This table collects calculated maximum atomic spin moments for 8 crystals of space group R-3m, obtained with PW91 in VASP 6.6.1. A prior relaxation with PBEsol provided the crystal structures for these calculations. The column for mean atomic mass is derived from the formula alone.

\begin{tabular}{lrr}
\hline
crystal & max. spin moment of an atom (μB) & mean atomic mass (u) \\
\hline
CrAuS2 & 2.741 & 78.3 \\
FeCuSe2 & 2.449 & 69.3 \\
CaMn4O8 & 2.367 & 29.8 \\
MnAuS2 & 1.890 & 79.0 \\
LiFe6Ge4 & 1.566 & 57.5 \\
LiFe6Si4 & 1.526 & 41.3 \\
NiPd & 0.785 & 82.6 \\
CrNi3 & 0.306 & 57.0 \\
\hline
\end{tabular}

Of all entries, CrAuS2 has the largest maximum atomic spin moment, 2.741 μB, and CrNi3 the smallest, 0.306 μB. Sorting by maximum atomic spin moment gives no clear order in mean atomic mass.